We report the densities of states near the Fermi level of 13 crystals of space group Pm that contain silicon, calculated at the PBE level with CP2K 2026.2. The crystal structures had previously been relaxed with PBEsol. The mean atomic mass requires no calculation, as it is fixed by the chemical formula.

```
crystal       DOS within 0.2 eV of the Fermi level (states/eV per atom)  mean atomic mass (u)
Pt4Si3Ge                                                          0.236                 117.2
ZrTa2IrSi4                                                        0.484                  94.7
NiPt2IrSi4                                                        0.249                  94.2
Zr2HfWSi4                                                         0.466                  82.1
Ni3PtSiGe3                                                        0.310                  77.1
CoPdSiGe                                                          0.323                  66.5
Ni3PdSiGe3                                                        0.307                  66.1
Ti3TaSi3Ge                                                        0.590                  60.2
ZrTiSiGe                                                          0.537                  60.0
VCo3Ni2SiGe2                                                      0.897                  57.6
Ti3NbSi3Ge                                                        0.578                  49.2
Ti2CoPdSi4                                                        0.370                  46.7
Ti3VSi3Ge                                                         0.627                  43.9
```

A higher density of states near the Fermi level is, for the most part, accompanied by a lower mean atomic mass. Comparing ZrTa2IrSi4 with Ni3PdSiGe3 illustrates a departure from the trend. With a density of states near the Fermi level of 0.484 states/eV per atom against 0.307 states/eV per atom, ZrTa2IrSi4 might be expected to follow the pattern, yet its mean atomic mass of 94.7 u is higher than the 66.1 u found for Ni3PdSiGe3. A further exception is found for Ti3TaSi3Ge and Ti2CoPdSi4: Ti3TaSi3Ge has the higher density of states near the Fermi level of the two (0.590 states/eV per atom against 0.370 states/eV per atom), yet its mean atomic mass (60.2 u) is higher than that of Ti2CoPdSi4 (46.7 u). The density of states near the Fermi level varies non-monotonically through Ti3VSi3Ge 0.627 states/eV per atom, Ti3NbSi3Ge 0.578 states/eV per atom, Ti3TaSi3Ge 0.590 states/eV per atom, a sequence in which only one element changes, down a single group. Calculations of this kind do not establish whether all of these crystals can be synthesised, and some exist only on paper.